Density and volume per atom of crystals of space group P3m1

The values of density and volume per atom in this table are calculated, not measured. They come from PBEsol runs in GPAW 26.7.0 for 11 crystals of space group P3m1. The mean atomic mass is not a calculated result. It follows from the formula.

```
crystal     density (g/cm³)  mean atomic mass (u)  volume per atom (Å³)
MgCoO2                 4.12                    29                  11.6
TiNbN2                 5.69                    42                  12.3
TiGeC2                 4.80                    36                  12.5
ZnSnO2                 5.96                    54                  15.1
GaCuPtAs              10.33                   101                  16.2
InBP2                  4.40                    47                  17.7
Zn5PbSe6               5.72                    84                  24.4
LiAlTe2                4.61                    72                  26.0
SiGe7Sn4               5.31                    84                  26.4
SiGe4Sn3               5.26                    84                  26.6
MgCd2Te2Se             5.14                    97                  31.4
```

MgCd2Te2Se has the largest volume per atom in the table, at 31.4 Å³. MgCoO2 has the smallest, at 11.6 Å³. The volume per atom and the mean atomic mass tend to rise together. Some crystals do not follow this. LiAlTe2 and GaCuPtAs do not fit the tendency. The volume per atom is 26.0 Å³ for LiAlTe2 and 16.2 Å³ for GaCuPtAs. The mean atomic mass is 72 u for LiAlTe2 and 101 u for GaCuPtAs, so the mean atomic mass of LiAlTe2 is lower.